### Calculated minimum direct gap and effective hole mass of crystals of space group Cm

Using SIESTA 5.4.2 with PBEsol, I calculated the minimum direct gap and effective hole mass of 10 crystals of space group Cm, and these are the values. The geometries used here had been relaxed with PBE in advance.

| crystal | minimum direct gap (eV) | hole mass (mₑ) |
|---|---|---|
| Al3BAs4 | 0.378 | 0.2 |
| Ga2B3P2N3 | 1.885 | 0.4 |
| Al3BP4 | 0.790 | 0.4 |
| Lu4S5O | 2.155 | 0.5 |
| SiC11 | 2.426 | 0.5 |
| Al3Ga4InN8 | 1.774 | 0.6 |
| Al3BN4 | 3.853 | 0.8 |
| ZnSnBi2O6 | 2.735 | 1.2 |
| AlGa3O6 | 2.310 | 3.4 |
| Al3GaO6 | 3.561 | 4.2 |

Of all entries, Al3BN4 shows the largest minimum direct gap, at 3.853 eV, while the smallest minimum direct gap belongs to Al3BAs4, at 0.378 eV. As a tendency, I see a larger effective hole mass in the crystals whose minimum direct gap is larger. An exception to this tendency: Al3BN4 has a minimum direct gap of 3.853 eV, above the 2.310 eV of AlGa3O6, but its effective hole mass (0.8 mₑ) is smaller than that of AlGa3O6 (3.4 mₑ). Along Al3BN4 3.853 eV, Al3BP4 0.790 eV, Al3BAs4 0.378 eV, one element goes down a group of the periodic table and the minimum direct gap goes down throughout.